The lattice parameter a and density given here for 11 crystals of space group Pmm2 that contain phosphorus are calculated values, obtained with SevenNet-l3i5 in SevenNet. The column of mean atomic mass is taken from the formulae and does not depend on the calculations. The ability to make all of these crystals is not demonstrated by such calculations, and some of them are known only on paper.

| crystal | a (Å) | mean atomic mass (u) | density (g/cm³) |
|---|---|---|---|
| Nb4AsP3 | 3.387 | 67 | 6.7 |
| Ca3AsP | 4.688 | 45 | 2.3 |
| Al3BAs2P2 | 3.690 | 38 | 3.3 |
| Al2In2Sb3P | 4.355 | 85 | 4.6 |
| Al3InAs2P2 | 4.046 | 51 | 3.6 |
| Ga4AsP3 | 3.930 | 56 | 4.3 |
| Ca3BiP | 4.418 | 72 | 3.4 |
| TaNb3As2P2 | 3.405 | 84 | 8.2 |
| In6As4PN | 4.216 | 86 | 5.4 |
| Al5InAs4P2 | 4.048 | 51 | 3.6 |
| Ca3SbP | 4.576 | 55 | 2.6 |

With 4.688 Å, the lattice parameter a of Ca3AsP is the largest in the table. That of Nb4AsP3, 3.387 Å, is the smallest. Crystals with a higher density tend to have a smaller lattice parameter a.

One departure is seen for Al2In2Sb3P, whose density of 4.6 g/cm³ is higher than the 3.3 g/cm³ of Al3BAs2P2, while its lattice parameter a of 4.355 Å is larger than the 3.690 Å of Al3BAs2P2. The lattice parameter a decreases at every step of the series Ca3AsP 4.688 Å, Ca3SbP 4.576 Å, Ca3BiP 4.418 Å, in which a single element moves down its group.